The numbers in this table are calculated, not measured: minimum direct gaps for 6 crystals of four elements, from AM05 runs in Quantum ESPRESSO 7.5. Structures come from an earlier relaxation with PBE+D3(BJ). The mean atomic mass doesn't depend on the calculations at all. It follows from the formula. Keep in mind that these calculations say nothing about whether every crystal here can actually be made. Some exist only on paper.

| crystal | structure | minimum direct gap (eV) | mean atomic mass (u) |
|---|---|---|---|
| MoGeN2F4 | Amm2 | 2.690 | 34.07 |
| Mo4TeSe4S3 | Pm | 1.082 | 76.96 |
| ScSbTeSe2 | R3m | 0.656 | 90.45 |
| TiMoN2F4 | Amm2 | 1.729 | 30.98 |
| MoSiN2F4 | Amm2 | 2.432 | 28.51 |
| Cu2BiSbS4 | P2_1/m | 0.828 | 73.26 |

The minimum direct gap runs from 0.656 eV for ScSbTeSe2 up to 2.690 eV for MoGeN2F4. There is a general tendency for a larger minimum direct gap to come with a lower mean atomic mass. Compare MoGeN2F4 with TiMoN2F4: minimum direct gap is 2.690 eV and 1.729 eV, mean atomic mass is 34.07 u and 30.98 u. So MoGeN2F4 has the larger minimum direct gap but the higher mean atomic mass.